Calculated mean nearest-neighbour distance and density of crystals of space group P-6m2

For 14 crystals of space group P-6m2, the mean nearest-neighbour distance and density come from calculations with PBE+D3(BJ) in VASP. The table collects them. The mean atomic mass is not a result of the calculations. It follows from the formula.

```
crystal     mean nearest-neighbour distance (Å)  mean atomic mass (u)  density (g/cm³)
TaMoAs2Cl2                               2.5641                 82.94            7.459
TaMoSeS3                                 2.4552                 75.34            6.700
NbInS4                                   2.5460                 55.99            4.623
NbSbP2Br2                                2.6935                 72.74            5.685
NbWO4                                    2.0612                 56.79            7.930
BP                                       1.8453                 20.89            2.252
NaGaTeSe                                 2.6482                 74.82            4.218
ZrVS4                                    2.4662                 45.07            3.936
ScTaTe2Se2                               2.7342                106.51            7.132
B7SbN8                                   1.6074                 19.34            3.001
NbMoSeS3                                 2.4534                 60.67            5.429
TaWMo2S8                                 2.4176                 67.76            6.370
WMoI2N2                                  2.4486                 93.60            9.801
ScB3N4                                   1.6528                 16.68            2.585
```

At the top of the range in mean nearest-neighbour distance is ScTaTe2Se2, with 2.7342 Å. At the bottom is B7SbN8, with 1.6074 Å. Crystals with a larger mean nearest-neighbour distance mostly have a higher mean atomic mass as well.

NbInS4 and WMoI2N2 go against this. NbInS4 has a larger mean nearest-neighbour distance (2.5460 Å against 2.4486 Å), yet its mean atomic mass is lower (55.99 u against 93.60 u). ZrVS4 and TaWMo2S8 form one more exception. The mean nearest-neighbour distance is larger for ZrVS4 (2.4662 Å) than for TaWMo2S8 (2.4176 Å). The mean atomic mass, however, is lower for ZrVS4. It is 45.07 u, compared with 67.76 u for TaWMo2S8. ZrVS4 and WMoI2N2 are close in mean nearest-neighbour distance, at 2.4662 Å and 2.4486 Å. In mean atomic mass they are far apart, at 45.07 u and 93.60 u.